I ran r2SCAN calculations in GPAW for 13 crystals of space group P6_3mc that contain sulfur, and the table collects their band gap and mean nearest-neighbour distance.

| crystal | band gap (eV) | mean nearest-neighbour distance (Å) |
|---|---|---|
| MgS | 4.145 | 2.4506 |
| K6ZnS4 | 2.405 | 2.8107 |
| Zn3SeS2 | 2.222 | 2.3461 |
| CuCSN | 2.184 | 1.4711 |
| CdS | 1.560 | 2.5420 |
| Cd2SeS | 1.169 | 2.5710 |
| ZnHgS2 | 0.839 | 2.3856 |
| Li2SeS | 0.820 | 2.4713 |
| CuS | 0.000 | 2.2395 |
| Hg2TeS | 0.000 | 2.6447 |
| Hg2SeS | 0.000 | 2.6044 |
| CuSiSN | 0.000 | 1.7563 |
| HgS | 0.000 | 2.5745 |

With almost equal mean nearest-neighbour distances, 2.4506 Å for MgS and 2.4713 Å for Li2SeS, the two still differ clearly in band gap: 4.145 eV against 0.820 eV. I looked for a link between mean nearest-neighbour distance and band gap here and did not find a clear one. The 4 crystals that contain mercury have a mean band gap of 0.210 eV. The others average 1.612 eV.